**Density, mean nearest-neighbour distance and effective electron mass in a set of crystals that contain cobalt**

Below are 10 crystals that contain cobalt. Their density, mean nearest-neighbour distance and effective electron mass come from r2SCAN calculations carried out in GPAW 26.7.0. The mean atomic mass was obtained from the chemical formula rather than from the calculations.

| crystal | density (g/cm³) | mean nearest-neighbour distance (Å) | electron mass (mₑ) | mean atomic mass (u) |
|---|---|---|---|---|
| VCoSi (half-Heusler) | 5.8 | 2.3362 | 0.396 | 46.0 |
| NaLuCo4O8 (F-43m) | 6.4 | 1.9480 | 0.938 | 40.1 |
| NaYCo4O8 (F-43m) | 5.4 | 1.9544 | 1.012 | 34.0 |
| NaLaCo4O8 (F-43m) | 5.7 | 1.9761 | 1.141 | 37.5 |
| NaCoO2 (R-3m) | 5.1 | 2.0321 | 1.171 | 28.5 |
| TaCoSi (half-Heusler) | 10.1 | 2.4248 | 1.518 | 89.3 |
| ZrCoSb (half-Heusler) | 8.1 | 2.6255 | 1.662 | 90.6 |
| TiCoSb (half-Heusler) | 7.6 | 2.5338 | 2.023 | 76.2 |
| ZrCoAs (half-Heusler) | 7.6 | 2.5138 | 2.246 | 75.0 |
| TiCoAs (half-Heusler) | 7.0 | 2.4126 | 2.612 | 60.6 |

Crystals with a larger effective electron mass mostly have a larger mean nearest-neighbour distance as well. The tendency does not hold for TiCoAs and ZrCoSb. Although TiCoAs has the larger effective electron mass, 2.612 mₑ compared with 1.662 mₑ, its mean nearest-neighbour distance of 2.4126 Å is smaller than the 2.6255 Å of ZrCoSb.